Worked example on crystals that contain oxygen: band gaps

The values in the table were not taken from experiment but calculated with LDA in GPAW 26.7.0 with local orbitals: they gave the band gaps of 12 crystals that contain oxygen. We took the crystal structures as previously relaxed with PBE+D3(BJ). The mean atomic mass in the table was not a result of the calculations but followed directly from the formula.

| crystal | structure | band gap (eV) | mean atomic mass (u) |
|---|---|---|---|
| P2TeO8 | Pnnm | 0.00 | 28.87 |
| NbAsO4 | Pmn2_1 | 2.44 | 38.64 |
| Nb2SbAsO8 | Pm | 2.22 | 42.54 |
| AgPO2 | P4mm | 0.00 | 42.71 |
| ScVSe2O2 | P-6m2 | 0.00 | 47.64 |
| AgAsO2 | P4mm | 0.00 | 53.70 |
| MgCdSn2O4 | Pm | 0.49 | 54.77 |
| AgSbO2 | P4mm | 0.42 | 65.41 |
| HfO2 | CdI2 type | 4.33 | 70.16 |
| TaBiSe2O2 | P3m1 | 0.00 | 96.64 |
| SnPb3O4 | Pm | 1.48 | 100.54 |
| AuBiO2 | P3m1 | 0.66 | 109.49 |

We found no clear connection between mean atomic mass and band gap among these crystals. The crystals Nb2SbAsO8 and AgPO2 had nearly the same mean atomic mass, 42.54 u and 42.71 u, but clearly different band gaps, 2.22 eV and 0.00 eV.

With LDA, calculated band gaps tend to come out smaller than the measured values.